## A look at band gap and electron affinity in films with (11-20) faces

Here are 8 films with (11-20) faces, each with its band gap and electron affinity. The numbers come from calculations with HSE03, run in the unnamed plane-wave code. The geometries used here were relaxed in advance with PBEsol.

| crystal | crystal structure | film | band gap (eV) | electron affinity (eV) |
|---|---|---|---|---|
| ScAlGaN3(11-20) | P3m1 | 9.7 Å | 2.78 | 2.256 |
| ScZnGaO4(11-20) | R3m | 4.9 Å | 3.81 | 2.767 |
| AlBiO3(11-20) | R-3 | 7.6 Å | 3.62 | 3.079 |
| AlIn4As2P3(11-20) | R3m | 4.2 Å | 2.25 | 3.470 |
| ScInO3(11-20) | R3c | 10.8 Å | 3.26 | 4.108 |
| ZnCdO2(11-20) | P3m1 | 6.8 Å | 2.07 | 4.469 |
| AlGa4P5(11-20) | R3m | 5.8 Å | 0.84 | 4.966 |
| Li2NbBiO6(11-20) | R-3 | 7.8 Å | 2.20 | 5.758 |

As a rule, the electron affinity is smaller where the band gap is larger. AlBiO3(11-20) and ScAlGaN3(11-20) go against this tendency. AlBiO3(11-20) has the larger band gap, 3.62 eV against 2.78 eV. Yet its electron affinity is larger, 3.079 eV against 2.256 eV.